# Calculated lattice parameter a and Fermi velocity for crystals of space group I4/mmm

Calculated values of lattice parameter a and Fermi velocity follow for 9 crystals of space group I4/mmm. Method: WC. Program: GPAW.

| crystal | a (Å) | mean Fermi velocity (×10⁵ m/s) |
|---|---|---|
| Al2Cu | 2.7553 | 11.58 |
| TiIn2 | 3.0922 | 3.62 |
| TaNi2 | 3.1433 | 4.17 |
| Al2Mo | 3.2179 | 3.03 |
| Hf2Au | 3.2192 | 4.90 |
| HfPd2 | 3.3956 | 4.14 |
| HfAu2 | 3.5421 | 2.99 |
| TaAl2Cu | 3.7820 | 2.67 |
| TaAl2Pt | 3.9965 | 3.58 |

The Fermi velocity of Al2Cu is the highest in the set (11.58 ×10⁵ m/s). The Fermi velocity of TaAl2Cu is the lowest (2.67 ×10⁵ m/s). The trend is negative. Crystals whose Fermi velocity is higher usually show a smaller lattice parameter a. Hf2Au and TiIn2 go against this. Hf2Au has the higher Fermi velocity (4.90 ×10⁵ m/s against 3.62 ×10⁵ m/s), yet its lattice parameter a is larger: 3.2192 Å against 3.0922 Å. TiIn2 (3.62 ×10⁵ m/s) and TaAl2Pt (3.58 ×10⁵ m/s) are close in Fermi velocity. Their lattice parameter a values, 3.0922 Å and 3.9965 Å, are well apart.